**On the ionisation energy and electron affinity of films that contain silver**

Calculated values of the ionisation energy and electron affinity are given below for 7 films that contain silver. They were obtained with LDA, using CP2K 2026.2. Prior to these calculations, the structures had been relaxed with PBE.

```
crystal	crystal structure	film	ionisation energy (eV)	electron affinity (eV)
AgCl(001)	rock salt	16.8 Å	5.9	5.26
CuAgF4(001)	P2_1/c	11.4 Å	7.5	7.43
Ag2O3(010)	Fdd2	13.0 Å	7.1	6.91
Ag2O(111)	Pn-3m	5.6 Å	5.9	5.24
Cu3AgO2(0001)	R-3m	12.5 Å	5.8	5.07
InAgS2(11-20)	R-3m	5.7 Å	4.9	4.88
Cu3Ag2BrCl4(11-20)	R3m	3.9 Å	5.3	4.22
```

- At one end of the range lies CuAgF4(001), with an electron affinity of 7.43 eV, and at the other end lies Cu3Ag2BrCl4(11-20), with an electron affinity of 4.22 eV.
- The electron affinity tends to be larger where the ionisation energy is higher.
- Comparison of Cu3Ag2BrCl4(11-20) with InAgS2(11-20) shows a departure from this pattern. The ionisation energy of Cu3Ag2BrCl4(11-20) is higher (5.3 eV compared with 4.9 eV), whereas its electron affinity is smaller (4.22 eV compared with 4.88 eV).